## Bulk modulus and Young's modulus of crystals that contain molybdenum: calculated values

Using SIESTA 5.4.2 at the PBE level, the bulk modulus and Young's modulus were worked out for 10 crystals that contain molybdenum, as the table shows. The column of mean atomic masses derived from the formulas, not from the calculations.

```
crystal             bulk modulus (GPa)  Young's modulus (GPa)  mean atomic mass (u)
ReMoP2 (P-3m1)                  227.80                 311.94                  86.0
Ru3Mo (Cu3Au type)              300.08                 409.03                  99.8
TiMoN (P2_1/c)                  203.41                 233.57                  52.6
Na2MoSnO6 (R-3)                 126.65                 135.21                  35.7
W2MoO9 (Cmmm)                   171.74                 270.61                  50.6
MoO3 (ReO3 type)                211.84                 287.33                  36.0
MoN (WC type)                   355.17                 451.47                  55.0
ScCrMo2 (P2/m)                  177.95                 151.86                  72.2
TaMoC2 (P-3m1)                  320.65                 477.63                  75.2
Cs2MoCl6 (Fm-3m)                 11.73                  13.60                  63.8
```

- Crystals with a higher bulk modulus mostly had a higher Young's modulus as well.
- Not every pair followed this tendency. TiMoN had the higher bulk modulus (203.41 GPa against 171.74 GPa for W2MoO9), yet its Young's modulus was lower: 233.57 GPa against 270.61 GPa.
- At one end of the range was TaMoC2, with a Young's modulus of 477.63 GPa. At the other was Cs2MoCl6, with 13.60 GPa.